# Calculated ionisation energy and band gap of sheets that contain hafnium

The following data cover 6 sheets that contain hafnium. For each crystal they give the ionisation energy and band gap, calculated with PBEsol in CP2K. Before these calculations, all structures had been relaxed with PBE+D3(BJ).

```
crystal	form	ionisation energy (eV)	band gap (eV)
ZrHfSe4	2 layers	5.458	0.24
HfSeS	4 layers	5.851	0.57
Hf2TiS6	2 layers	6.249	0.48
HfS2	single layer	6.509	1.19
ZrHfS4	2 layers	6.591	0.98
HfSnS4	single layer	6.681	0.24
```

The band gap and the ionisation energy do not appear to be related in any clear way in these data.